### Calculated band gap, electron affinity and ionisation energy for films with (110) faces that contain phosphorus

This brief covers 13 films with (110) faces that contain phosphorus. Their band gap, electron affinity and ionisation energy were calculated with HSE06@PBE, run in GPAW 26.7.0. All structures were relaxed with PBEsol before these calculations.

```json
[
  {"crystal": "In2AsP(110)", "crystal structure": "–", "film": "8 Å, As at the surface", "band gap (eV)": 1.712, "electron affinity (eV)": 3.56, "ionisation energy (eV)": 5.28},
  {"crystal": "LiZn2AgP2(110)", "crystal structure": "–", "film": "8 Å, Ag at the surface", "band gap (eV)": 1.178, "electron affinity (eV)": 3.73, "ionisation energy (eV)": 4.91},
  {"crystal": "In5As2P3(110)", "crystal structure": "–", "film": "10 Å, As at the surface", "band gap (eV)": 1.529, "electron affinity (eV)": 3.75, "ionisation energy (eV)": 5.28},
  {"crystal": "Be5Sn5Sb4P6(110)", "crystal structure": "–", "film": "10 Å, Sb at the surface", "band gap (eV)": 0.857, "electron affinity (eV)": 3.93, "ionisation energy (eV)": 4.79},
  {"crystal": "GaP(110)", "crystal structure": "zinc blende", "film": "7.7 Å", "band gap (eV)": 1.868, "electron affinity (eV)": 3.93, "ionisation energy (eV)": 5.80},
  {"crystal": "ZnSnP2(110)", "crystal structure": "I-42d", "film": "4.0 Å", "band gap (eV)": 1.839, "electron affinity (eV)": 3.99, "ionisation energy (eV)": 5.83},
  {"crystal": "Ga2AsP(110)", "crystal structure": "I-42d", "film": "9.8 Å", "band gap (eV)": 1.440, "electron affinity (eV)": 4.06, "ionisation energy (eV)": 5.50},
  {"crystal": "AlGaInP3(110)", "crystal structure": "C222_1", "film": "10.6 Å", "band gap (eV)": 1.389, "electron affinity (eV)": 4.12, "ionisation energy (eV)": 5.51},
  {"crystal": "In5Sb3P2(110)", "crystal structure": "–", "film": "12 Å, P at the surface", "band gap (eV)": 0.722, "electron affinity (eV)": 4.29, "ionisation energy (eV)": 5.01},
  {"crystal": "ZnSnSbP(110)", "crystal structure": "–", "film": "9 Å, P at the surface", "band gap (eV)": 0.749, "electron affinity (eV)": 4.40, "ionisation energy (eV)": 5.15},
  {"crystal": "GaAlP2(110)", "crystal structure": "I-42d", "film": "5.8 Å", "band gap (eV)": 1.126, "electron affinity (eV)": 4.89, "ionisation energy (eV)": 6.01},
  {"crystal": "In5P3N2(110)", "crystal structure": "–", "film": "10 Å, N at the surface", "band gap (eV)": 0.180, "electron affinity (eV)": 5.05, "ionisation energy (eV)": 5.23},
  {"crystal": "BeSnP2(110)", "crystal structure": "I-42d", "film": "5.7 Å", "band gap (eV)": 0.597, "electron affinity (eV)": 5.09, "ionisation energy (eV)": 5.68}
]
```

As a tendency, a larger band gap goes with a smaller electron affinity. For ZnSnP2(110) and LiZn2AgP2(110) the order is different: ZnSnP2(110) has the larger band gap (1.839 eV versus 1.178 eV), while its electron affinity (3.99 eV) is larger than that of LiZn2AgP2(110) (3.73 eV). GaP(110) has the largest band gap (1.868 eV), while In5P3N2(110) has the smallest band gap (0.180 eV).